Here are 7 crystals of two elements with their density of states near the Fermi level and Fermi velocity, calculated with TPSS using VASP. The crystal structures were relaxed with r2SCAN before these calculations. Unlike the other columns, the mean atomic mass is simply worked out from the formula.

```
crystal  structure  DOS within 0.2 eV of the Fermi level (states/eV per atom)  mean atomic mass (u)  mean Fermi velocity (×10⁵ m/s)
YAg           Cmcm                                                       0.90                  98.4                           3.299
NbMo          Cmmm                                                       0.63                  94.4                           7.484
NbHg          Pmma                                                       0.85                 146.7                           3.256
AuO2      fluorite                                                       0.80                  76.3                           3.346
CoB           Cmcm                                                       0.34                  34.9                           3.225
NiB           Cmcm                                                       0.28                  34.8                           4.826
NbMo     CsCl type                                                       0.58                  94.4                           8.458
```

Looking at density of states near the Fermi level, YAg comes out highest at 0.90 states/eV per atom and NiB lowest at 0.28 states/eV per atom. Where the mean atomic mass is higher, the density of states near the Fermi level tends to be higher too. Compare NbMo (CsCl type) with AuO2. The mean atomic mass of NbMo (CsCl type) is higher (94.4 u against 76.3 u), and still its density of states near the Fermi level of 0.58 states/eV per atom is lower than that of AuO2, which is 0.80 states/eV per atom.